Maximum atomic spin moment and density of states near the Fermi level of point defects in crystals that contain manganese

Using SIESTA 5.4.2, the maximum atomic spin moment and density of states near the Fermi level of the 14 point defects in crystals that contain manganese collected in this table were computed with LDA. Structural relaxation had been carried out separately with PBEsol, prior to the calculations reported here.

| crystal | crystal structure | defect | max. spin moment of an atom (μB) | DOS within 0.4 eV of the Fermi level (states/eV per atom) |
|---|---|---|---|---|
| Mn6Ni16P7 | Fm-3m | Cl-doped, cell of 29 atoms | 3.314 | 0.55 |
| MnNiSb | half-Heusler | Sb interstitial, cell of 25 atoms | 3.752 | 0.50 |
| MnB2 | P6/mmm | Mn vacancy, cell of 23 atoms | 2.035 | 0.36 |
| ScMnO3 | P6_3cm | Zr-doped, cell of 30 atoms | 3.427 | 0.24 |
| MnPtSn | half-Heusler | Zn-doped, cell of 24 atoms | 3.588 | 0.56 |
| MnCuSb | I-4m2 | O interstitial, cell of 25 atoms | 3.897 | 0.46 |
| MnNiP | P-62m | 16.7% Cu | 2.126 | 0.70 |
| MnGaNi | P6_3/mmc | Cu-doped, cell of 36 atoms | 3.073 | 0.68 |
| Mn2NiAuSb2 | R3m | Mn vacancy (4-fold site), cell of 23 atoms | 3.938 | 0.32 |
| MnIn2FeO6 | P-6m2 | In vacancy, cell of 29 atoms | 3.235 | 0.29 |
| MnBe2Co | Heusler | Ru-doped, cell of 32 atoms | 2.445 | 0.51 |
| MnInO3 | P6_3/mmc | 12.5% Sn | 3.767 | 0.20 |
| MnCo2Sn | Heusler | 25% Ga | 3.269 | 0.57 |
| Mn3Te2Se | P-3m1 | Te-on-Se antisite, cell of 24 atoms | 3.957 | 0.82 |

With 3.957 μB, the Te-on-Se antisite in Mn3Te2Se shows the largest maximum atomic spin moment in the table, while the smallest maximum atomic spin moment, 2.035 μB, belongs to the Mn vacancy in MnB2. For these entries, knowing the maximum atomic spin moment does not allow the density of states near the Fermi level to be judged in any clear way.